Here we compare 12 crystals that contain chromium in terms of their density and volume per atom. The values were computed with r2SCAN, using VASP 6.6.1. Only the mean atomic mass is not a calculated quantity here. It is determined by the chemical formula.

| crystal | structure | density (g/cm³) | mean atomic mass (u) | volume per atom (Å³) |
|---|---|---|---|---|
| CrBO3 | R-3c | 4.243 | 22 | 8.7 |
| Ti4CrN5 | I4/m | 5.519 | 31 | 9.4 |
| Cr2FeO4 | spinel | 5.088 | 32 | 10.4 |
| CrWO6 | P4/mmm | 5.344 | 41 | 12.9 |
| RbCr5S8 | C2/m | 3.749 | 43 | 19.0 |
| BaCr3O4 | Cmmm | 4.660 | 45 | 15.9 |
| Zr4CrN5 | I4/m | 6.957 | 49 | 11.6 |
| TiTa2CrO8 | Imm2 | 7.330 | 49 | 11.1 |
| V3Cr | Fm-3m | 6.707 | 51 | 12.7 |
| TaCr3Si4 | R3 | 7.211 | 56 | 12.9 |
| NbCr2 | cubic Laves | 7.972 | 66 | 13.7 |
| Nb2CrMo3 | R-3m | 8.934 | 88 | 16.3 |

Crystals with a higher mean atomic mass mostly show a higher density too, even if a few do not follow this pattern. One exception is RbCr5S8: its mean atomic mass of 43 u is higher than that of Ti4CrN5 (31 u), but its density, 3.749 g/cm³, is lower than the 5.519 g/cm³ of Ti4CrN5. The atoms of RbCr5S8 are heavier than those of Ti4CrN5, yet RbCr5S8 is the less dense crystal. This is because each atom of RbCr5S8 occupies 19.0 Å³, while in Ti4CrN5 it occupies 9.4 Å³.